# Volume per atom, shear modulus and Poisson's ratio for crystals that contain antimony: calculated values

We computed volume per atom, shear modulus and Poisson's ratio with MACE-MPA-0+D3(BJ) in MACE for 14 crystals that contain antimony, and the table gives the results.

```
crystal         structure  volume per atom (Å³)  shear modulus (GPa)  Poisson's ratio
Sb4Te2SeS3             Pm                  27.8                 7.35             0.37
Lu2InSbO6              R3                  13.6                35.43             0.36
Al2GaIn5Sb2P6          Pm                  25.4                21.97             0.35
AlSb             wurtzite                  28.9                24.45             0.32
In3Sb3Te5SeS3          Cm                  27.8                13.09             0.32
Al2Ga2SbAs3          Cmm2                  24.1                30.89             0.31
AlGa3SbAs3            R3m                  24.2                30.56             0.30
Ga6SbAs5             P3m1                  23.8                32.14             0.30
LiInBi4Sb4Te14       P2/m                  31.7                18.04             0.30
Sb2SeS2              Pnma                  25.1                13.86             0.30
Bi5SbTe8S              Cm                  32.6                17.70             0.30
AlGa5SbAs5             P2                  23.7                32.59             0.30
Bi2Sb2Te3S3          C2/m                  29.5                14.50             0.29
In3Sb3Te2SeS6          Cm                  25.1                16.84             0.28
```

The shear modulus and the volume per atom tend to move in opposite directions: where the shear modulus is higher, the volume per atom is mostly smaller. The tendency does not hold for AlSb and Sb2SeS2. The shear modulus is 24.45 GPa for AlSb and 13.86 GPa for Sb2SeS2, while the volume per atom is 28.9 Å³ and 25.1 Å³ respectively, so the volume per atom of AlSb is larger. A mean shear modulus of 13.89 GPa holds for the 6 crystals that contain sulfur, while the rest average 28.26 GPa. Looking at the shear modulus, Lu2InSbO6 sits at the top with 35.43 GPa, while Sb4Te2SeS3 is at the bottom with 7.35 GPa.